Values: band gaps of 8 crystals that contain selenium, obtained from HSE06@PBE calculations run in GPAW 26.7.0. Before these calculations, the structures were relaxed using PBE+D3(BJ). The column of mean atomic mass is taken from the formula alone.

| crystal | structure | band gap (eV) | mean atomic mass (u) |
|---|---|---|---|
| La2HSe2I | Pmm2 | 0.94 | 93.9 |
| Sn5SeS9 | P3m1 | 1.42 | 64.1 |
| BiSb3Te2Se4 | Pm | 0.61 | 114.5 |
| AlGaInSe2S | Cm | 1.90 | 66.9 |
| SeO3 | C2/m | 3.77 | 31.7 |
| WMo2Se3S3 | Cm | 1.22 | 78.8 |
| W2Mo2TeSe6S | P3m1 | 0.84 | 99.4 |
| Ga6In2TeSe7 | P3m1 | 1.01 | 83.0 |

Of all entries, SeO3 has the largest band gap, at 3.77 eV, while BiSb3Te2Se4 has the smallest, at 0.61 eV. Crystals with a higher mean atomic mass mostly have a smaller band gap. AlGaInSe2S goes against this: its mean atomic mass is higher than that of Sn5SeS9 (66.9 u against 64.1 u), yet its band gap is larger (1.90 eV against 1.42 eV). The 3 crystals that contain tellurium average 0.82 eV in band gap, the others 1.85 eV. Not all of these crystals need be makeable: such calculations do not show this, and some exist only on paper.